**The shear modulus, mean nearest-neighbour distance and Poisson's ratio of crystals with the rock-salt structure that contain phosphorus**

This table gives the shear modulus, mean nearest-neighbour distance and Poisson's ratio for 7 crystals with the rock-salt structure that contain phosphorus. The values come from calculations with PET-OMat-S, done in UPET 0.3.1.

```
crystal  shear modulus (GPa)  mean nearest-neighbour distance (Å)  Poisson's ratio
ScP                     59.4                                 2.66            0.233
SnP                     41.0                                 2.80            0.242
YP                      56.1                                 2.84            0.222
AlP                     53.9                                 2.53            0.263
NbP                     78.9                                 2.55            0.312
TaP                     72.9                                 2.53            0.322
HfP                     74.2                                 2.62            0.274
```

In most cases, a larger mean nearest-neighbour distance goes with a lower Poisson's ratio. Compare NbP with AlP. The mean nearest-neighbour distance is larger for NbP (2.55 Å) than for AlP (2.53 Å). Still, the Poisson's ratio of NbP is higher, at 0.312 against 0.263.